For 6 crystals of space group Cm that contain platinum, the shear modulus, transverse speed of sound, density and mean nearest-neighbour distance were calculated with r2SCAN using the unnamed plane-wave code, and the results are given below.

| crystal | shear modulus (GPa) | transverse speed of sound (km/s) | density (g/cm³) | mean nearest-neighbour distance (Å) |
|---|---|---|---|---|
| FeCoNi4Pt3 | 92.8 | 2.6 | 13.8 | 2.5431 |
| TaAgPt3 | 85.2 | 2.2 | 18.3 | 2.7483 |
| TaAg2Pt2 | 72.8 | 2.1 | 16.1 | 2.7395 |
| CrPd3Pt | 53.0 | 2.0 | 12.7 | 2.7338 |
| CrPdPt3 | 67.3 | 2.0 | 16.5 | 2.7487 |
| TaAg3Pt | 55.1 | 2.0 | 13.9 | 2.7325 |

Where the transverse speed of sound is higher, the shear modulus is usually higher too.